Calculated longitudinal speed of sound and elastic constant C44 of crystals that contain strontium

For 14 crystals that contain strontium, the longitudinal speed of sound and elastic constant C44 were calculated with r2SCAN using VASP and are given below.

| crystal | longitudinal speed of sound (km/s) | C44 (GPa) |
|---|---|---|
| SrPb2 (CdI2 type) | 2.624 | 22 |
| Sr6BiPN2 (Fm-3m) | 4.691 | 38 |
| SrB6 (Pm-3m) | 9.530 | 81 |
| SrAlGeH (P3m1) | 5.271 | 42 |
| Sr3SbN (Pm-3m) | 4.727 | 40 |
| SrAs2O6 (P-31m) | 6.640 | 51 |
| SrBr2 (fluorite) | 3.386 | 6 |
| SrNi2O6 (P-31m) | 6.023 | 44 |
| SrAlSiH (P3m1) | 6.091 | 43 |
| SrSi2 (P4_132) | 5.686 | 50 |
| SrPd2 (cubic Laves) | 4.106 | 43 |
| SrFeO3 (cubic perovskite) | 7.253 | 115 |
| Sr2YFeO6 (Fm-3m) | 6.858 | 53 |
| SrPt2O6 (P-31m) | 4.467 | 37 |

The elastic constant C44 and the longitudinal speed of sound tend to rise together: a higher elastic constant C44 usually comes with a higher longitudinal speed of sound. SrPd2 and Sr3SbN run against this tendency. The elastic constant C44 is 43 GPa for SrPd2 and 40 GPa for Sr3SbN, but the longitudinal speed of sound of SrPd2, 4.106 km/s, is lower than that of Sr3SbN, 4.727 km/s. The highest longitudinal speed of sound belongs to SrB6 (9.530 km/s). The lowest belongs to SrPb2 (2.624 km/s).